For 10 crystals that contain cobalt, the following table gives the Fermi velocity and degree of spin polarisation near the Fermi level as calculated with optB88-vdW in SIESTA. For the structures, we rely on a prior relaxation with PBEsol.

```
crystal  structure  mean Fermi velocity (×10⁵ m/s)  degree of spin polarisation (%)
CoRh2     fluorite                            2.07                                2
Co2RhIr         Cm                            3.11                                4
NbCo       WC type                            3.22                                6
CoIr2Ru         Cm                            3.34                               11
TaCo       WC type                            2.82                               17
Co3Ru         R-3m                            3.04                               31
CoAg2Sn      F-43m                            4.25                               39
Co2AgIr       Pmm2                            2.41                               39
CoNiPt        P3m1                            3.29                               71
CoNiPd2       Pmm2                            2.98                               74
```

We find no clear connection between the degree of spin polarisation near the Fermi level and the Fermi velocity of these crystals. The degree of spin polarisation near the Fermi level is highest for CoNiPd2, at 74 %, and lowest for CoRh2, at 2 %.